## A table of change in volume per atom, gap between filled and empty levels, maximum atomic spin moment and substitution energy for point defects in crystals that contain calcium

Below you will find 7 point defects in crystals that contain calcium. Their change in volume per atom, gap between filled and empty levels, maximum atomic spin moment and substitution energy were calculated with r2SCAN+rVV10, and the unnamed code was the program used.

```
crystal,crystal structure,defect,change in volume (%),gap between filled and empty levels (eV),max. spin moment of an atom (μB),substitution energy (eV)
Ca2SiO4,I4/mmm,"H-doped, cell of 35 atoms",1.0,0.317,0.106,7.1
Ba2CaWO6,I4/m,"K-doped, cell of 30 atoms",0.2,0.000,0.108,4.8
CaWO4,I4_1/a,"Bi-doped, cell of 48 atoms",0.6,0.000,0.178,7.0
CaF2,fluorite,"Te-doped, cell of 24 atoms",4.9,1.756,0.647,10.4
CaAl2O4,P2_1/m,"Ti-doped, cell of 56 atoms",1.3,0.969,0.683,1.4
CaV2O5,Pmmn,"N-doped, cell of 32 atoms",-0.1,0.722,0.777,3.2
Ca2SnO4,Pbam,"V-doped, cell of 28 atoms",-2.2,1.508,0.845,-2.0
```

Next, compare maximum atomic spin moment and substitution energy. In this table, a larger maximum atomic spin moment usually goes along with a lower substitution energy. Not every pair follows it. Compare Te-doped CaF2 and K-doped Ba2CaWO6: the maximum atomic spin moment of Te-doped CaF2 is 0.647 μB, that of K-doped Ba2CaWO6 is 0.108 μB, but for the substitution energy we find 10.4 eV for Te-doped CaF2 and 4.8 eV for K-doped Ba2CaWO6, so the substitution energy of Te-doped CaF2 is higher. Looking down the column, V-doped Ca2SnO4 has the largest maximum atomic spin moment in the table (0.845 μB), while H-doped Ca2SiO4 has the smallest (0.106 μB). Keep in mind that the defects are neutral and that their energies are given for exchange of atoms with the pure elements.